**Calculated shear moduli of crystals that contain zinc**

This table collects PBE+D3 results for the shear moduli of 13 crystals that contain zinc. I performed the calculations with CP2K 2026.2. The column of mean atomic masses reflects only the composition given by each formula, not the calculations.

| crystal | structure | mean atomic mass (u) | shear modulus (GPa) |
|---|---|---|---|
| Mg3ZnS4 | Pm-3m | 33 | 56.99 |
| Zn3Bi2S2Cl8 | C2/m | 64 | 13.84 |
| Zn2HgSe3 | Immm | 95 | 28.37 |
| Cs2CaZnBr6 | Fm-3m | 85 | 13.85 |
| CdZnS2 | P3m1 | 60 | 22.61 |
| ZnSnSeC | I2_12_12_1 | 69 | 37.06 |
| ZnCdTe2 | P3m1 | 108 | 16.29 |
| ZnCdSe2 | P3m1 | 84 | 18.83 |
| Mg3ZnSe2S2 | P4/mmm | 45 | 51.36 |
| Mg3ZnSe4 | Pm-3m | 57 | 46.16 |
| Li3Zn | Fm-3m | 22 | 9.14 |
| Li4ZnCdCl8 | F-43m | 35 | 11.79 |
| ZnSnN2 | P-4m2 | 53 | 65.78 |

Sorting the crystals by mean atomic mass reveals no clear pattern in the shear modulus. The shear modulus ranges from 9.14 GPa for Li3Zn to 65.78 GPa for ZnSnN2.